Computed band gap and effective electron mass for a set of crystals of space group Pmm2

Here we compare 8 crystals of space group Pmm2 in terms of their band gap and effective electron mass. The values were computed with revPBE, using SIESTA 5.4.2. The crystal structures had been relaxed beforehand with PBEsol. The mean atomic mass is included for reference. It comes from the formula, not from the calculations.

```
crystal       mean atomic mass (u)  band gap (eV)  electron mass (mₑ)
ZrHf3O8                       62.9            4.4               0.885
Zr3HfO8                       48.3            4.1               0.812
Zr3SiO8                       35.8            2.7               0.568
Sr2HfTiO6                     49.8            2.4               1.534
Zr3GeO8                       39.5            2.2               0.498
Cs2Pb2Br3Cl3                 102.6            1.9               0.342
Cs2Pb2I3Br3                  130.1            1.5               0.431
ZrHf3S8                       73.6            0.7               0.484
```

Crystals with a larger band gap mostly show a larger effective electron mass too, even if a few do not follow this pattern. The tendency breaks down for Zr3HfO8 and Sr2HfTiO6: Zr3HfO8 has the larger band gap of the two (4.1 eV against 2.4 eV), yet its effective electron mass (0.812 mₑ) is smaller than that of Sr2HfTiO6 (1.534 mₑ).

The pair of Cs2Pb2Br3Cl3 and ZrHf3S8 also runs against the trend. The band gap of Cs2Pb2Br3Cl3 is larger, at 1.9 eV compared with 0.7 eV for ZrHf3S8, but its effective electron mass of 0.342 mₑ is smaller than the 0.484 mₑ found for ZrHf3S8. A useful split is between the 4 crystals that contain hafnium and the others. The mean effective electron mass is 0.929 mₑ for the former and 0.460 mₑ for the latter. The effective electron mass spans a range from 0.342 mₑ for Cs2Pb2Br3Cl3 to 1.534 mₑ for Sr2HfTiO6.